Table of density of states near the Fermi level, longitudinal speed of sound and transverse speed of sound for crystals of the NiAs type

The table below holds density of states near the Fermi level, longitudinal speed of sound and transverse speed of sound for 8 crystals of the NiAs type. All values were calculated with r2SCAN using GPAW.

```
crystal  DOS within 0.2 eV of the Fermi level (states/eV per atom)  longitudinal speed of sound (km/s)  transverse speed of sound (km/s)
GeSn                                                          0.50                               3.626                               1.8
GaAs                                                          0.39                               4.182                               1.8
SnTe                                                          0.15                               3.289                               1.8
SiGe                                                          0.32                               5.201                               2.7
TaAs                                                          0.33                               5.115                               2.9
HfC                                                           0.20                               5.923                               3.5
TaC                                                           0.35                               6.371                               3.7
AlP                                                           0.12                               7.877                               4.3
```

Where the longitudinal speed of sound is higher, the transverse speed of sound is mostly higher too. Exception: SiGe has the higher longitudinal speed of sound (5.201 km/s vs 5.115 km/s for TaAs), but its transverse speed of sound is lower (2.7 km/s vs 2.9 km/s).